Calculated density, maximum zone-centre phonon frequency without LO shift, minimum optical phonon frequency and volume per atom for crystals of two elements

Calculated density, maximum zone-centre phonon frequency without LO shift, minimum optical phonon frequency and volume per atom for 10 crystals of two elements. Method PET-OMat-S, program UPET 0.3.1.

| crystal | density (g/cm³) | max. phonon at Γ, no LO shift (cm⁻¹) | min. optical phonon at Γ (cm⁻¹) | volume per atom (Å³) |
|---|---|---|---|---|
| TiAl3 (I4/mmm) | 3.4 | 340.24 | 202.8 | 15.84 |
| TiRe (Cmmm) | 12.7 | 253.87 | 198.1 | 15.30 |
| Mg3Mn (Cu3Au type) | 2.7 | 277.81 | 157.2 | 19.76 |
| Si5C (P31m) | 2.6 | 692.48 | 134.5 | 16.48 |
| Ta3Ag (Cu3Au type) | 15.0 | 176.58 | 113.6 | 17.99 |
| InPd (WC type) | 9.8 | 186.59 | 113.1 | 18.81 |
| Ge7Sn (P3m1) | 5.1 | 266.25 | 37.5 | 25.51 |
| Al3Ge2 (P4/mbm) | 4.1 | 288.21 | 28.3 | 18.24 |
| V2O5 (R-3m) | 2.4 | 1023.16 | -46.2 | 18.06 |
| Re5Mo3 (P4/mmm) | 16.5 | 168.13 | -102.5 | 15.38 |

V2O5 has the highest maximum zone-centre phonon frequency without LO shift in the table, 1023.16 cm⁻¹. Re5Mo3 has the lowest, 168.13 cm⁻¹. Where the maximum zone-centre phonon frequency without LO shift is higher, the density is mostly lower. Counterexample: maximum zone-centre phonon frequency without LO shift of TiAl3 is higher than that of Mg3Mn (340.24 cm⁻¹, 277.81 cm⁻¹), yet the density of TiAl3 is higher (3.4 g/cm³, 2.7 g/cm³). Where the phonon table shows a negative frequency, the frequency is imaginary, and the structure is not stable in the form listed.